### Computed distance to the site's neighbours, maximum gap near the Fermi level and change in volume per atom of selected point defects in crystals that contain tellurium

Listed here are the distance to the site's neighbours, maximum gap near the Fermi level and change in volume per atom of 11 point defects in crystals that contain tellurium, as obtained from PBE calculations run in VASP.

| crystal | crystal structure | defect | mean distance to neighbours (Å) | max. gap near the Fermi level (eV) | change in volume (%) |
|---|---|---|---|---|---|
| HgTe | P3_221 | Ag-doped, cell of 24 atoms | 2.76 | 0.33 | −3.929 |
| Sc2GeTe4 | I-4m2 | 25% Pb | 3.17 | 0.33 | 4.966 |
| Pb2TeSe | R-3m | As-doped, cell of 28 atoms | 3.03 | 0.52 | −1.089 |
| ZnCdTeSe | R3m | Cl-doped, cell of 28 atoms | 2.79 | 0.53 | 1.731 |
| GeTe | R3m | Br-doped, +1.6% biaxial strain in the (0001) plane, cell of 32 atoms | 3.16 | 0.56 | −0.435 |
| ZnGa2Te4 | I-4 | Pb-doped, cell of 35 atoms | 3.01 | 0.70 | 2.547 |
| Ga7Te10 | R32 | Sb-doped, cell of 34 atoms | 2.68 | 0.91 | 1.920 |
| Al4Te2SeS | Pm | As-doped, cell of 32 atoms | 2.46 | 1.11 | 1.190 |
| Mg2BeCd2Te5 | R3m | 6.67% As | 2.61 | 1.23 | −1.762 |
| Mg3ZnTe4 | P-43m | Al-doped, cell of 32 atoms | 2.73 | 1.65 | 0.220 |
| Li2ZrTeO6 | R3 | Cd-doped, cell of 40 atoms | 2.17 | 2.49 | 3.864 |

As a rule, the distance to the site's neighbours is smaller where the maximum gap near the Fermi level is larger, though the rule is not strict. The tendency does not hold for Br-doped GeTe and Ag-doped HgTe. With 0.56 eV against 0.33 eV, Br-doped GeTe has the larger maximum gap near the Fermi level, but with 3.16 Å against 2.76 Å, its distance to the site's neighbours is larger.